For 14 crystals of space group I4/m we calculated the formation energy and density with PET-OMAD-S, using UPET 0.3.1. The results are collected in the table below.

| crystal | formation energy (eV/atom) | density (g/cm³) |
|---|---|---|
| Al4Pt | -0.382 | 6.652 |
| YSc4N5 | -2.017 | 4.766 |
| Ti5S4 | -1.426 | 4.258 |
| Ba2CaReS6 | -1.288 | 4.819 |
| Zr5Te4 | -0.917 | 7.311 |
| Nb4CN4 | -0.993 | 7.198 |
| W4Mo | -0.003 | 17.663 |
| Ta4N5 | -1.301 | 13.307 |
| Ti5Se4 | -1.148 | 5.828 |
| Ta5As4 | -0.556 | 12.271 |
| Ta5Sb4 | -0.203 | 12.507 |
| Mo5As4 | -0.287 | 8.694 |
| Mg5TeSe4 | -1.160 | 4.396 |
| Cs5Br4Cl | -1.913 | 3.736 |

The formation energy spans a range from -2.017 eV/atom for YSc4N5 up to -0.003 eV/atom for W4Mo. Sorting by formation energy and by density gives broadly similar orders, since crystals with a higher formation energy tend to have a higher density. Al4Pt and Ta4N5 go against this tendency. The formation energy of Al4Pt (-0.382 eV/atom) is higher than that of Ta4N5 (-1.301 eV/atom), yet its density (6.652 g/cm³) is lower than the density of Ta4N5 (13.307 g/cm³).